## Distance to the site's neighbours and change in volume per atom across point defects in crystals that contain tin

We collect here the distance to the site's neighbours and change in volume per atom of 8 point defects in crystals that contain tin. PBE+D3(BJ) calculations in VASP provide every value.

```json
[
  {"crystal": "TiSnSe2S2", "crystal structure": "P3m1", "defect": "Ga-doped, cell of 24 atoms", "mean distance to neighbours (Å)": 2.4754, "change in volume (%)": -4.2},
  {"crystal": "SnSeS", "crystal structure": "P6_3mc", "defect": "As-doped, +1.6% biaxial strain in the (0001) plane, cell of 24 atoms", "mean distance to neighbours (Å)": 2.7065, "change in volume (%)": -3.5},
  {"crystal": "ZnSn2O3", "crystal structure": "P2_1/m", "defect": "Ga-doped, cell of 24 atoms", "mean distance to neighbours (Å)": 2.0528, "change in volume (%)": -1.5},
  {"crystal": "Sn3Se4S2", "crystal structure": "P3m1", "defect": "Nb-doped, cell of 36 atoms", "mean distance to neighbours (Å)": 2.5635, "change in volume (%)": -0.7},
  {"crystal": "TiSn2Se6", "crystal structure": "P-3m1", "defect": "25% In", "mean distance to neighbours (Å)": 2.7307, "change in volume (%)": -0.7},
  {"crystal": "HfSn4Se3S7", "crystal structure": "Cm", "defect": "As-doped, cell of 30 atoms", "mean distance to neighbours (Å)": 2.7329, "change in volume (%)": -0.5},
  {"crystal": "Sn4Se3S5", "crystal structure": "P3m1", "defect": "8.33% Bi", "mean distance to neighbours (Å)": 2.8337, "change in volume (%)": 0.6},
  {"crystal": "ZrSnSe3S", "crystal structure": "P3m1", "defect": "Br-doped, cell of 24 atoms", "mean distance to neighbours (Å)": 2.8204, "change in volume (%)": 0.9}
]
```

Ga-doped TiSnSe2S2 has the smallest change in volume per atom of the set and Br-doped ZrSnSe3S the largest, with -4.2 % and 0.9 %. Crystals with a larger distance to the site's neighbours tend to have a larger change in volume per atom as well. Ga-doped TiSnSe2S2 and Ga-doped ZnSn2O3 run against this trend: Ga-doped TiSnSe2S2 has the larger distance to the site's neighbours (2.4754 Å against 2.0528 Å), yet its change in volume per atom is smaller, -4.2 % against -1.5 %. For As-doped SnSeS the distance to the site's neighbours is 2.7065 Å and for As-doped HfSn4Se3S7 it is 2.7329 Å, almost the same, but the change in volume per atom reaches -3.5 % and -0.5 % respectively.